Manganese-doped crystals and their calculated gap between filled and empty levels, distance to the site's neighbours, maximum atomic spin moment and substitution energy

Each row is one of 19 manganese-doped crystals, and the columns give the gap between filled and empty levels, distance to the site's neighbours, maximum atomic spin moment and substitution energy. The numbers are calculated, using PBEsol as implemented in the unnamed code.

```
crystal    crystal structure                      defect  gap between filled and empty levels (eV)  mean distance to neighbours (Å)  max. spin moment of an atom (μB)  substitution energy (eV)
FeAs2                   Pnnm  Mn-doped, cell of 24 atoms                                     0.000                            2.366                              1.08                     0.363
ZrO2                P4_2/nmc  Mn-doped, cell of 24 atoms                                     1.676                            1.885                              2.55                     6.416
Li6BrClO2             P4/mmm  Mn-doped, cell of 30 atoms                                     0.196                            1.915                              2.92                     3.391
Ba2LaRuO6                P-1  Mn-doped, cell of 40 atoms                                     0.000                            1.924                              2.52                    -1.518
ZnO              zinc blende  Mn-doped, cell of 54 atoms                                     0.000                            2.002                              3.93                     0.502
MgZnO2                    Cm  Mn-doped, cell of 24 atoms                                     0.184                            2.025                              3.82                     0.566
HgTe             zinc blende  Mn-doped, cell of 32 atoms                                     0.000                            2.674                              4.17                     0.461
CdTe                wurtzite  Mn-doped, cell of 36 atoms                                     0.629                            2.690                              4.27                     0.930
Si2N2O                Cmc2_1  Mn-doped, cell of 40 atoms                                     0.376                            1.816                              2.30                     4.490
ZnTe             zinc blende  Mn-doped, cell of 32 atoms                                     1.115                            2.661                              4.22                     1.002
In2Si2O7                C2/m  Mn-doped, cell of 33 atoms                                     0.746                            2.045                              3.37                     0.681
MgSe             zinc blende  Mn-doped, cell of 54 atoms                                     1.929                            2.510                              4.26                     1.975
Ge                  P4_32_12  Mn-doped, cell of 48 atoms                                     0.000                            2.445                              3.15                     1.874
GaN              zinc blende  Mn-doped, cell of 32 atoms                                     0.000                            1.955                              3.17                     1.989
CdSiP2                 I-42d  Mn-doped, cell of 40 atoms                                     0.805                            2.408                              3.91                     0.550
MgSiN2                Pna2_1  Mn-doped, cell of 32 atoms                                     1.970                            2.093                              3.95                     2.241
GeO2                  P3_121  Mn-doped, cell of 27 atoms                                     0.720                            1.757                              2.29                     1.404
SiC              zinc blende  Mn-doped, cell of 32 atoms                                     0.000                            1.932                              2.30                     3.169
Ge3N4                 P6_3/m  Mn-doped, cell of 42 atoms                                     0.025                            1.834                              2.26                     1.300
```

Of all the crystals here, Mn-doped CdTe has the largest maximum atomic spin moment, at 4.27 μB, and Mn-doped FeAs2 has the smallest, at 1.08 μB. Roughly speaking, the crystals that have the larger maximum atomic spin moment are also the ones with the larger distance to the site's neighbours, though there are exceptions. Not every pair fits. For Mn-doped Li6BrClO2 the maximum atomic spin moment is 2.92 μB and for Mn-doped FeAs2 it is 1.08 μB, so Mn-doped Li6BrClO2 is ahead there. Its distance to the site's neighbours, however, is smaller: 1.915 Å for Mn-doped Li6BrClO2, 2.366 Å for Mn-doped FeAs2. A quick split helps here: the 3 crystals that contain tellurium come to 4.22 μB in mean maximum atomic spin moment, the others to 2.99 μB. These defect energies are for neutral defects, with atoms exchanged with the pure elements.